## Volume per atom and density of crystals that contain molybdenum

The volume per atom and density of 9 crystals that contain molybdenum are tabulated below. I obtained them from calculations with PBE+D3(BJ), carried out in GPAW. Unlike the calculated columns, the mean atomic mass needs nothing beyond the formula. These results say nothing about whether each crystal can be made. Some of the listed ones exist only on paper.

```
crystal              mean atomic mass (u)  volume per atom (Å³)  density (g/cm³)
W3MoTe6Se2 (Pm)                     130.9                23.561             9.23
W2Mo2Te5Se3 (Pm)                    119.5                22.694             8.75
NbMo3Te4Se4 (P3m1)                  100.6                22.052             7.57
ReMoSe4 (P-3m1)                      99.7                19.400             8.53
HfMoSe4 (P-3m1)                      98.4                21.842             7.48
TaMo2SnSe4S4 (P3m1)                  78.0                19.941             6.49
W2Mo2SeS7 (Cm)                       71.9                17.645             6.77
PtMoS4 (P-3m1)                       69.9                17.509             6.63
ZrMoS4 (P-6m2)                       52.6                19.263             4.53
```

- Volume per atom and mean atomic mass broadly move together. Most crystals with a larger volume per atom also have a higher mean atomic mass.
- Not every crystal fits. Compared with ReMoSe4, HfMoSe4 has a larger volume per atom (21.842 Å³ versus 19.400 Å³) but a lower mean atomic mass (98.4 u versus 99.7 u).
- Mean volume per atom: 22.769 Å³ for the 3 crystals that contain tellurium, 19.267 Å³ for the others.